**Computed density of states near the Fermi level and Fermi velocity for a set of crystals that contain lithium**

Using SIESTA at the vdW-DF-cx level, the density of states near the Fermi level and Fermi velocity were computed for 8 crystals that contain lithium, and the table below reports them.

```
crystal                DOS within 0.2 eV of the Fermi level (states/eV per atom)  mean Fermi velocity (×10⁵ m/s)
LiMgBi (half-Heusler)                                                       0.25                           6.301
Li2CuP (Heusler)                                                            0.28                           5.179
Li2CuAs (Heusler)                                                           0.30                           5.645
Li2CuSb (Heusler)                                                           0.32                           6.443
Li2CuBi (Heusler)                                                           0.33                           7.261
Li2InRh (F-43m)                                                             0.36                           7.418
LiAl2Rh (Heusler)                                                           0.37                           8.137
LiCuBi (half-Heusler)                                                       0.46                           7.291
```

Comparing the columns shows that a higher Fermi velocity mostly accompanies a higher density of states near the Fermi level, even if the pattern has exceptions. One exception is Li2CuP compared with LiMgBi. Although the density of states near the Fermi level of Li2CuP is higher, at 0.28 states/eV per atom against 0.25 states/eV per atom, its Fermi velocity of 5.179 ×10⁵ m/s is lower than the 6.301 ×10⁵ m/s of LiMgBi. The Fermi velocity grows steadily through the series Li2CuP 5.179 ×10⁵ m/s, Li2CuAs 5.645 ×10⁵ m/s, Li2CuSb 6.443 ×10⁵ m/s, Li2CuBi 7.261 ×10⁵ m/s, where one element is replaced by the next one down its group.